# Crystals that contain indium: shear modulus, bulk modulus and elastic constant C13

Below are the shear modulus, bulk modulus and elastic constant C13 of 12 crystals that contain indium. They were calculated with UPET, using PET-OMat-S.

<table>
<tr><th>crystal</th><th>structure</th><th>shear modulus (GPa)</th><th>bulk modulus (GPa)</th><th>C13 (GPa)</th></tr>
<tr><td>Al2In3AsP4</td><td>R3m</td><td>34.18</td><td>64.0</td><td>34.08</td></tr>
<tr><td>Al3InN4</td><td>P4/mmm</td><td>134.39</td><td>197.0</td><td>137.26</td></tr>
<tr><td>Al2GaIn2As5</td><td>R3m</td><td>31.55</td><td>56.7</td><td>30.10</td></tr>
<tr><td>Y3InN4</td><td>P4/mmm</td><td>102.11</td><td>149.2</td><td>90.75</td></tr>
<tr><td>Li2InPTe</td><td>P4/mmm</td><td>15.69</td><td>39.5</td><td>8.18</td></tr>
<tr><td>Y2ScInN4</td><td>R-3m</td><td>96.53</td><td>163.4</td><td>83.10</td></tr>
<tr><td>NbInNi2</td><td>P4/mmm</td><td>41.66</td><td>126.3</td><td>85.62</td></tr>
<tr><td>NaInS2</td><td>I-42d</td><td>9.85</td><td>31.0</td><td>28.45</td></tr>
<tr><td>AlIn5Sb3As3</td><td>P3m1</td><td>20.39</td><td>42.3</td><td>24.73</td></tr>
<tr><td>AlInSbAs</td><td>P3m1</td><td>25.89</td><td>48.5</td><td>23.66</td></tr>
<tr><td>AlInAs2</td><td>P3m1</td><td>30.59</td><td>55.2</td><td>27.33</td></tr>
<tr><td>Sc2AlIn2N5</td><td>R3m</td><td>112.08</td><td>187.0</td><td>85.20</td></tr>
</table>

- At 137.26 GPa, Al3InN4 showed the highest elastic constant C13 of the table. Li2InPTe showed the lowest elastic constant C13, at 8.18 GPa.
- As a tendency, the elastic constant C13 was higher for crystals with a higher shear modulus.
- Against this tendency, the elastic constant C13 of AlInSbAs (23.66 GPa) was lower than that of NaInS2 (28.45 GPa), even though its shear modulus was higher (25.89 GPa against 9.85 GPa).
- Of the entries, 4 contain nitrogen. Their mean elastic constant C13 was 99.08 GPa, compared with 32.77 GPa for the others.

The calculations did not settle whether every crystal listed can be made. Some are known only on paper.